**Crystals of space group Imm2 that contain phosphorus compared by lattice parameter a and density**

Using the chgnet package and CHGNet 0.3.0, the lattice parameter a and density were calculated for 9 crystals of space group Imm2 that contain phosphorus, as listed in the table below. The mean atomic mass in the table is not a calculated result. It follows directly from the formula.

```
crystal      a (Å)  density (g/cm³)  mean atomic mass (u)
In3SbP2     4.2616              5.0                    88
In3AsP2     4.2438              4.8                    80
Nb2AsP      3.3846              7.1                    73
Al3AsP2     3.9269              2.8                    36
AlGa2SbP2   3.9542              4.2                    58
Al3As2P     3.9719              3.2                    44
Al2BAsP2    3.6704              3.0                    34
Al4GaAs2P3  3.9224              3.2                    42
Ta2AsP      3.3670             11.5                   117
```

Of all the crystals listed, In3SbP2 comes out with the largest lattice parameter a (4.2616 Å), while Ta2AsP has the smallest (3.3670 Å). Sorting the crystals by density does not bring any clear order into the lattice parameter a.